# Calculated formation energy and density for crystals that contain copper

For this exercise we calculated the formation energy and density of 8 crystals that contain copper with LDA, using GPAW 26.7.0, and collected the results in the table. Mind that the mean atomic mass was not calculated in the same sense as the other columns: it is fixed by the chemical formula.

| crystal | structure | mean atomic mass (u) | formation energy (eV/atom) | density (g/cm³) |
|---|---|---|---|---|
| Al4CuRh | I422 | 45.73 | -0.4528 | 5.2 |
| TaCu3S4 | P-43m | 62.48 | -0.6977 | 5.4 |
| CuBSe2 | P3m1 | 58.07 | 0.0854 | 5.8 |
| CuS | rock salt | 47.80 | -0.2416 | 5.9 |
| Cu2HgSiSe4 | I-42m | 83.96 | -0.2859 | 6.5 |
| LuCuS2 | P3m1 | 75.66 | -1.4904 | 6.9 |
| AlNiCu | Imm2 | 49.74 | -0.3724 | 7.3 |
| TiTaCuRu | P4mm | 98.36 | -0.2448 | 11.5 |

For these crystals, the density and the formation energy appear to vary independently of each other. Of the crystals in the table, CuBSe2 has the highest formation energy, 0.0854 eV/atom, and LuCuS2 has the lowest, -1.4904 eV/atom.